Maximum gap near the Fermi level and distance to the site's neighbours for a set of point defects in crystals that contain phosphorus

This table covers 9 point defects in crystals that contain phosphorus. The columns give maximum gap near the Fermi level and distance to the site's neighbours, calculated with r2SCAN+rVV10 using the unnamed plane-wave code.

```
crystal      crystal structure                      defect  max. gap near the Fermi level (eV)  mean distance to neighbours (Å)
CdSiP2                   I-42d  Zn-doped, cell of 32 atoms                               1.591                             2.34
Al2AsP                      Pm  Te-doped, cell of 48 atoms                               1.559                             2.66
Al3As2P                   P3m1   S-doped, cell of 24 atoms                               1.397                             2.46
ZrPI                         –               25% Te, sheet                               1.397                             2.98
Li4Zn4AsP3               P-43m   C-doped, cell of 48 atoms                               1.383                             2.22
BaLiP                    P-62m  Ge-doped, cell of 27 atoms                               1.148                             3.05
Ga5In2As2P5                R3m                    16.7% Se                               0.914                             2.54
ZnSnP2                   I-42d  Pd-doped, cell of 32 atoms                               0.692                             2.33
In6SbAs2P3                P31m                    16.7% Pb                               0.205                             2.80
```

The distance to the site's neighbours ranges from 2.22 Å for C-doped Li4Zn4AsP3 to 3.05 Å for Ge-doped BaLiP. The maximum gap near the Fermi level and the distance to the site's neighbours show no clear relation in this table. The maximum gap near the Fermi level hardly separates ZrPI with 25% Te (1.397 eV) from C-doped Li4Zn4AsP3 (1.383 eV). The distance to the site's neighbours does, at 2.98 Å and 2.22 Å.